Calculated values: substitution energy and gap between filled and empty levels of sulfur-doped crystals that contain selenium

Each of the 13 sulfur-doped crystals that contain selenium below is given with its substitution energy and gap between filled and empty levels. These were calculated with PBEsol in Quantum ESPRESSO 7.5.

| crystal | crystal structure | defect | substitution energy (eV) | gap between filled and empty levels (eV) |
|---|---|---|---|---|
| Hg3Te2Se | I-4m2 | S-doped, cell of 30 atoms | 0.117 | 0.00 |
| PbSe | rock salt | S-doped, cell of 32 atoms | 0.004 | 0.14 |
| Ba2Bi2Se3O2 | C2/m | S-doped, cell of 27 atoms | -0.011 | 1.30 |
| Cd2TeSe | P3m1 | S-doped, cell of 36 atoms | -0.025 | 0.12 |
| ZnCd2Te2Se | P3m1 | S-doped, cell of 24 atoms | -0.049 | 0.30 |
| Cd4TeSe3 | Cm | S-doped, cell of 32 atoms | -0.061 | 0.28 |
| Sc2Ge3Te3Se3 | C2/m | S-doped, cell of 33 atoms | -0.067 | 0.00 |
| Na6ZnSe4 | P6_3mc | S-doped, cell of 44 atoms | -0.130 | 1.66 |
| ZnCd3Se4 | P-43m | S-doped, cell of 32 atoms | -0.150 | 0.61 |
| FeSe2 | Pnnm | S-doped, cell of 24 atoms | -0.239 | 0.36 |
| HfTeSe | – | S-doped, sheet, cell of 36 atoms | -0.437 | 0.00 |
| Zn2TeSe | P2 | S-doped, cell of 24 atoms | -0.707 | 0.45 |
| MgCd5Te3Se3 | P3m1 | S-doped, cell of 36 atoms | -0.714 | 0.23 |

The substitution energy and the gap between filled and empty levels show no clear relation here. The defects are neutral. Their energies are for atoms exchanged with the pure elements.